# Calculated density of states near the Fermi level and distance to the site's neighbours of point defects in crystals that contain tantalum

The table lists the density of states near the Fermi level and distance to the site's neighbours of 19 point defects in crystals that contain tantalum. All values were calculated with PBE in VASP 6.6.1.

| crystal | crystal structure | defect | DOS within 0.4 eV of the Fermi level (states/eV per atom) | mean distance to neighbours (Å) |
|---|---|---|---|---|
| TaNbVN3 | R3 | Mo-doped, cell of 24 atoms | 0.14 | 2.1731 |
| TaVN2 | Cm | 8.33% C | 0.20 | 2.0915 |
| Ta2Si3C5 | R3m | P-doped, cell of 30 atoms | 0.23 | 2.3147 |
| TaWN2 | Pmc2_1 | 25% C | 0.25 | 2.2213 |
| TiTaC2 | R-3m | N-doped, cell of 28 atoms | 0.31 | 2.2217 |
| TaNbCN | R3m | Sb-doped, cell of 28 atoms | 0.31 | 2.3129 |
| ZrTa2WC4 | Cmmm | Nb-doped, cell of 32 atoms | 0.32 | 2.2279 |
| Ta2NbSi6 | C222 | V-doped, cell of 36 atoms | 0.33 | 2.6612 |
| Ta3Nb2C5 | R-3m | Zr-doped, cell of 40 atoms | 0.33 | 2.2902 |
| TaNbC2 | P-3m1 | 11.1% Zr | 0.34 | 2.2865 |
| Ta4NbC5 | R-3m | 25% W | 0.36 | 2.2063 |
| TaS2 | – | 8.33% In, sheet | 0.44 | 2.5971 |
| Ti3TaSi4 | Pmmm | 25% As | 0.56 | 2.8439 |
| Ta2Si | antifluorite | P-doped, cell of 24 atoms | 0.69 | 2.5783 |
| Ti2TaCo9 | P4/mmm | 11.1% Al | 1.01 | 2.6259 |
| Ta | bcc | Au-doped, cell of 32 atoms | 1.18 | 2.9025 |
| Ta7Nb | Im-3m | Ti-doped, cell of 32 atoms | 1.35 | 2.8721 |
| TaCo2 | cubic Laves | Mn-doped, cell of 24 atoms | 1.40 | 2.3662 |
| TaNbCo4 | F-43m | Mn-doped, cell of 24 atoms | 1.48 | 2.3645 |

The density of states near the Fermi level and the distance to the site's neighbours tend to rise together. A higher density of states near the Fermi level usually goes with a larger distance to the site's neighbours. An exception is Ta4NbC5 with 25% W. Its density of states near the Fermi level of 0.36 states/eV per atom is higher than the 0.23 states/eV per atom of P-doped Ta2Si3C5. Its distance to the site's neighbours of 2.2063 Å is smaller than the 2.3147 Å of P-doped Ta2Si3C5. Mn-doped TaNbCo4 likewise goes against the tendency when set beside Ti3TaSi4 with 25% As. Its density of states near the Fermi level of 1.48 states/eV per atom exceeds the 0.56 states/eV per atom of Ti3TaSi4 with 25% As. However, the distance to the site's neighbours of Mn-doped TaNbCo4 is smaller: 2.3645 Å, against 2.8439 Å for Ti3TaSi4 with 25% As. A mean distance to the site's neighbours of 2.1997 Å holds for the 4 crystals that contain nitrogen. The other crystals have a mean distance to the site's neighbours of 2.4906 Å.